### Table of crystals of space group C2/m with band gap and formation energy

The table below lists the band gap and formation energy of 8 crystals of space group C2/m, all calculated with r2SCAN in the unnamed plane-wave code.

| crystal | band gap (eV) | formation energy (eV/atom) |
|---|---|---|
| ThZr2O6 | 5.019 | -3.826 |
| La2ScInO6 | 4.738 | -3.298 |
| La2ScGaO6 | 4.553 | -3.395 |
| La2ScAlO6 | 4.481 | -3.712 |
| Pb2SO5 | 3.609 | -1.534 |
| ThTi2O6 | 3.438 | -3.621 |
| W5Mo3N8 | 0.000 | -0.359 |
| WMo7N8 | 0.000 | -0.464 |

The highest formation energy in the table belongs to W5Mo3N8 (-0.359 eV/atom). The lowest belongs to ThZr2O6 (-3.826 eV/atom). There is a general tendency for the formation energy to be lower when the band gap is larger, but it is a tendency, not a strict rule. La2ScInO6 and La2ScAlO6 go against the trend. The band gap is larger for La2ScInO6 (4.738 eV versus 4.481 eV), but the formation energy of La2ScInO6 (-3.298 eV/atom) is higher than that of La2ScAlO6 (-3.712 eV/atom).